Below are the calculated mean nearest-neighbour distance, band gap and density of 8 crystals of space group C2. The calculations used PBE+D3 as implemented in CP2K.

```
crystal       mean nearest-neighbour distance (Å)  band gap (eV)  density (g/cm³)
SiS2                                         2.14           2.05             1.99
Mg2Cd2Te3Se                                  2.70           1.25             4.69
SiGeAs2Cl2                                   2.18           0.99             2.92
MgGeSn2N4                                    2.05           0.83             5.31
TeSe2                                        2.58           0.31             5.68
Te2Se                                        2.75           0.19             6.00
Cu2IN                                        2.05           0.00             5.54
Ga2In2SbAs2P                                 2.50           0.00             5.19
```

There is a general tendency for a larger band gap to go with a lower density. The tendency does not hold for TeSe2 and Ga2In2SbAs2P. Although the band gap of TeSe2 is larger (0.31 eV compared with 0.00 eV), its density of 5.68 g/cm³ is higher than the 5.19 g/cm³ of Ga2In2SbAs2P.

It should be kept in mind that these calculations say nothing about whether each crystal can actually be made. Some of them are known only on paper.